## Calculated elastic constant C11, bulk modulus and elastic constant C44 for crystals of space group Pm-3m

The table lists the elastic constant C11, bulk modulus and elastic constant C44 of 15 crystals of space group Pm-3m, all calculated with PBEsol in SIESTA 5.4.2.

| crystal | C11 (GPa) | bulk modulus (GPa) | C44 (GPa) |
|---|---|---|---|
| V4C3N | 672.8 | 323.7 | 183.9 |
| Zr4C3N | 524.6 | 244.1 | 169.3 |
| ScIn3N4 | 284.8 | 173.0 | 123.9 |
| PdCu3N | 330.3 | 191.4 | 59.3 |
| Ca3SiO | 141.9 | 68.0 | 55.2 |
| Ca3BiN | 130.7 | 60.6 | 52.8 |
| Ca3CO | 183.4 | 72.0 | 43.1 |
| La3ZrO | 111.1 | 72.6 | 39.7 |
| La3InC | 117.1 | 63.4 | 38.6 |
| Ca3AuN | 128.5 | 65.4 | 31.5 |
| Zn4TeSe3 | 144.8 | 75.5 | 30.7 |
| K3IO | 44.1 | 21.2 | 13.2 |
| Ag3IO | 100.7 | 81.2 | 6.9 |
| Ag3SbTe4 | 152.4 | 71.7 | 2.6 |
| Na3TlTe3 | 55.8 | 25.6 | 0.4 |

- No crystal in the table exceeds V4C3N in elastic constant C44 (183.9 GPa), and none falls below Na3TlTe3 (0.4 GPa).
- Sorting the table by elastic constant C44 shows the elastic constant C11 increasing for the most part.
- La3ZrO and Ag3SbTe4 do not fit the pattern. With 39.7 GPa, La3ZrO has a higher elastic constant C44 than Ag3SbTe4 with 2.6 GPa, yet the elastic constant C11 of La3ZrO (111.1 GPa) is lower than that of Ag3SbTe4 (152.4 GPa).
- Dividing the table by whether the crystals contain nitrogen gives a mean elastic constant C44 of 103.5 GPa for the 6 that do and 25.6 GPa for those that do not.